## Calculation record: maximum shift of a host atom and outward shift of the neighbours of indium vacancies

Calculations with PET-OMat-S in UPET 0.3.1 gave the maximum shift of a host atom and outward shift of the neighbours of 15 indium vacancies, which the table reports.

| crystal | crystal structure | defect | max. shift of a host atom (Å) | mean outward shift of neighbours (Å) |
|---|---|---|---|---|
| In3BiO6 | R3 | In vacancy (site 3 of 3), cell of 29 atoms | 0.37 | 0.249 |
| Al2GaInN4 | I-4 | In vacancy, cell of 31 atoms | 0.21 | 0.208 |
| In2CuO4 | spinel | In vacancy, cell of 27 atoms | 0.50 | 0.204 |
| AlIn3O6 | R3 | In vacancy (site 2 of 3), cell of 39 atoms | 0.38 | 0.191 |
| Sc2AlInO6 | R3 | In vacancy, cell of 39 atoms | 0.43 | 0.176 |
| TaInO4 | P2/c | In vacancy, cell of 23 atoms | 0.27 | 0.155 |
| Al5InN6 | P3m1 | In vacancy, cell of 47 atoms | 0.16 | 0.093 |
| InP3 | R-3m | In vacancy, cell of 31 atoms | 0.10 | 0.048 |
| Sc2AlInN4 | Pmm2 | In vacancy, −1.6% biaxial strain in the (001) plane, cell of 31 atoms | 0.10 | 0.029 |
| Mg3ZnIn2 | P-62m | In vacancy, cell of 35 atoms | 0.17 | -0.049 |
| In2Ru | Fddd | In vacancy, cell of 23 atoms | 0.77 | -0.073 |
| AlInIr6 | P4/mmm | In vacancy, cell of 31 atoms | 0.17 | -0.127 |
| InCuSe2 | I-42d | In vacancy, cell of 31 atoms | 0.17 | -0.162 |
| In3AsP2 | Pmm2 | In vacancy (site 1 of 4), cell of 23 atoms | 0.50 | -0.189 |
| Al3InSb2As2 | Pmm2 | In vacancy, cell of 31 atoms | 0.59 | -0.380 |

No consistent trend connects the outward shift of the neighbours with the maximum shift of a host atom here. A similar outward shift of the neighbours does not imply a similar maximum shift of a host atom: the In vacancy in Al2GaInN4 has 0.208 Å and 0.21 Å, the In vacancy in In2CuO4 has 0.204 Å and 0.50 Å. For the 3 crystals that contain nitrogen, the mean maximum shift of a host atom is 0.16 Å. The remaining entries average 0.37 Å.